The table lists the maximum gap near the Fermi level and maximum atomic spin moment of 7 point defects in crystals that contain nitrogen, calculated with mBJ in VASP. The structures used here were first relaxed with LDA.

| crystal | crystal structure | defect | max. gap near the Fermi level (eV) | max. spin moment of an atom (μB) |
|---|---|---|---|---|
| ScAlInN3 | P3m1 | Al vacancy, cell of 23 atoms | 1.2 | 0.46 |
| Si3Ge3N8 | Pm | Ge vacancy (site 1 of 3), cell of 27 atoms | 1.3 | 0.62 |
| ScAl5N6 | R3 | N vacancy (site 2 of 4), cell of 23 atoms | 1.7 | 0.31 |
| HfSi2N4 | Pm | 25% Ga | 1.7 | 0.48 |
| Si2GeN4 | Pm | Ge vacancy (site 2 of 2), cell of 27 atoms | 1.8 | 0.63 |
| Si3N4 | P31c | Sb-doped, cell of 28 atoms | 2.0 | 0.24 |
| Al5GaN6 | Cm | Al vacancy (site 5 of 5), cell of 35 atoms | 2.7 | 0.51 |

Across these crystals, the maximum gap near the Fermi level does not follow the maximum atomic spin moment in any clear way.